Computed density of states near the Fermi level and mean nearest-neighbour distance for crystals of three elements

The table below lists the density of states near the Fermi level and mean nearest-neighbour distance of 10 crystals of three elements, as calculated with OFR2 in VASP 6.6.1. The mean atomic mass did not come from the calculations. It was obtained directly from the formula of each crystal.

| crystal | structure | mean atomic mass (u) | DOS within 0.2 eV of the Fermi level (states/eV per atom) | mean nearest-neighbour distance (Å) |
|---|---|---|---|---|
| MgSn2Bi2 | R-3m | 135.94 | 0.315 | 3.0384 |
| MgSn2Sb2 | R-3m | 101.05 | 0.262 | 2.9532 |
| InAuSn | half-Heusler | 143.50 | 0.335 | 2.8555 |
| BaMgGa3 | I-4m2 | 74.16 | 0.352 | 2.8081 |
| MgSn2As2 | R-3m | 82.31 | 0.252 | 2.7651 |
| MgSn2P2 | R-3m | 64.73 | 0.260 | 2.6772 |
| Hf2Al3Ni | R-3m | 82.77 | 0.811 | 2.6667 |
| AlCo2Si2 | P-3m1 | 40.20 | 0.294 | 2.2706 |
| ZrTi2C | Cmmm | 49.74 | 0.837 | 2.1528 |
| Cd3BN3 | P4/mmm | 55.72 | 0.083 | 1.9012 |

No crystal in the table exceeded ZrTi2C in density of states near the Fermi level (0.837 states/eV per atom), and none fell below Cd3BN3 (0.083 states/eV per atom). The values did not reveal any clear connection between the density of states near the Fermi level and the mean atomic mass. The series MgSn2P2 0.260 states/eV per atom, MgSn2As2 0.252 states/eV per atom, MgSn2Sb2 0.262 states/eV per atom, MgSn2Bi2 0.315 states/eV per atom differed only in one element, taken from successive rows of the same group, yet the density of states near the Fermi level went up at some steps and down at others.